The table below summarises the minimum direct gap, lattice parameter c, mean nearest-neighbour distance and density of 8 crystals with the rutile structure. All values were obtained from WC calculations performed in GPAW.

```
crystal  minimum direct gap (eV)  c (Å)  mean nearest-neighbour distance (Å)  density (g/cm³)
MgCl2                       4.57  3.708                                2.481              2.4
FeF2                        0.31  3.312                                1.977              4.4
GeO2                        1.40  2.894                                1.891              6.1
SnO2                        0.99  3.207                                2.062              6.9
TiO2                        1.85  2.948                                1.947              4.3
MgH2                        4.46  3.008                                1.924              1.5
SiO2                        5.18  2.693                                1.774              4.2
CaI2                        3.23  4.611                                3.093              3.9
```

Values of the mean nearest-neighbour distance range from 1.774 Å for SiO2 to 3.093 Å for CaI2. On the whole, the data show a positive tendency, with a larger mean nearest-neighbour distance mostly found alongside a larger lattice parameter c. FeF2 and SnO2 run counter to this tendency. The lattice parameter c of FeF2 (3.312 Å) exceeds that of SnO2 (3.207 Å), whereas the mean nearest-neighbour distance of FeF2 (1.977 Å) is smaller than that of SnO2 (2.062 Å). A monotonic increase in the mean nearest-neighbour distance is found for SiO2 1.774 Å, GeO2 1.891 Å, SnO2 2.062 Å, whose members differ by one element from the same group.